Below you find the effective electron mass and formation energy for 9 crystals that contain titanium. The numbers are calculated values. We used PBEsol in VASP. Unlike the other columns, the mean atomic mass depends only on the formula.

```
crystal        structure  electron mass (mₑ)  formation energy (eV/atom)  mean atomic mass (u)
TiSiO4              P2_1               6.399                       −2.96                  23.3
Zr2TiSiO8            I-4               2.232                       −3.29                  32.2
TiAl2PbO6          I-42m               1.405                       −2.48                  40.5
BaSrTi2O6             Pm               0.637                       −3.25                  41.7
CaTi2PbO6           P4mm               0.698                       −2.82                  43.9
TiZnCdSnO6            R3               0.362                       −1.97                  44.0
BaNaTiBiO6         F-43m               0.348                       −2.17                  51.3
Ba4Zr2HfTiO12       I4mm               0.621                       −3.40                  57.5
Zr2HfTiPb4O12       Amm2               0.315                       −2.54                  71.5
```

Crystals with a larger effective electron mass tend to have a lower mean atomic mass. Compare CaTi2PbO6 with BaSrTi2O6. The effective electron mass is 0.698 mₑ for CaTi2PbO6 and 0.637 mₑ for BaSrTi2O6. By the tendency, you would expect the opposite of what we find: the mean atomic mass of CaTi2PbO6 is higher, 43.9 u against 41.7 u. The largest effective electron mass belongs to TiSiO4 (6.399 mₑ). The smallest effective electron mass belongs to Zr2HfTiPb4O12 (0.315 mₑ).